Mean nearest-neighbour distance, density, elastic constant C44 and band gap across crystals that contain bromine

For 8 crystals that contain bromine the table gives mean nearest-neighbour distance, density, elastic constant C44 and band gap, each value calculated at the r2SCAN+D3(BJ) level with VASP.

| crystal | structure | mean nearest-neighbour distance (Å) | density (g/cm³) | C44 (GPa) | band gap (eV) |
|---|---|---|---|---|---|
| SnBr4 | P-43m | 2.46 | 4.00 | 5 | 2.397 |
| LiBr | wurtzite | 2.51 | 2.96 | 7 | 5.719 |
| MgBr2 | CdI2 type | 2.66 | 3.87 | 6 | 5.221 |
| CuBr | wurtzite | 2.42 | 5.37 | 9 | 0.972 |
| La2GeBr2 | R-3m | 3.07 | 5.07 | 10 | 0.636 |
| HgBr | I4/mmm | 2.59 | 7.66 | 8 | 2.186 |
| PBr3 | P6_3 | 2.24 | 3.37 | 4 | 3.316 |
| AuBr | P4_2/ncm | 2.47 | 8.36 | 9 | 1.873 |

If you run down the column, La2GeBr2 has the highest elastic constant C44 at 10 GPa, and PBr3 has the lowest at 4 GPa. On the whole, the higher the elastic constant C44, the smaller the band gap, as a rule rather than without fail. The tendency does not hold for every pair. LiBr has the higher elastic constant C44 (7 GPa against 5 GPa for SnBr4), yet its band gap of 5.719 eV is larger than that of SnBr4, at 2.397 eV.